## Crystals that contain cadmium: minimum direct gap, volume per atom and density

The table lists the minimum direct gap, volume per atom and density of 8 crystals that contain cadmium. All values were calculated with PBE+D3(BJ) in Quantum ESPRESSO 7.5.

```
crystal     structure  minimum direct gap (eV)  volume per atom (Å³)  density (g/cm³)
CdPb2I6          P3m1                     2.11                  39.4             6.03
MgCdTe2         P-4m2                     1.52                  33.8             4.81
CdSe      zinc blende                     0.54                  28.7             5.55
Cd2SeS           P3m1                     0.73                  26.7             5.22
CdCl2          P6_3mc                     3.55                  25.0             4.05
MgCdHgS3         P3m1                     0.75                  24.4             4.92
CdSe           P3_221                     0.65                  24.3             6.54
ZnCdCl4          C2/m                     3.84                  23.2             3.81
```

The density of CdSe (P3_221) is the highest in this set, at 6.54 g/cm³. At the other end, ZnCdCl4 has a density of 3.81 g/cm³. The minimum direct gap generally decreases with increasing density. This holds for most, though not necessarily all, of the crystals. An example against the trend is CdPb2I6. Its density of 6.03 g/cm³ exceeds the 5.22 g/cm³ of Cd2SeS. Its minimum direct gap of 2.11 eV is nonetheless larger than that of Cd2SeS, which is 0.73 eV.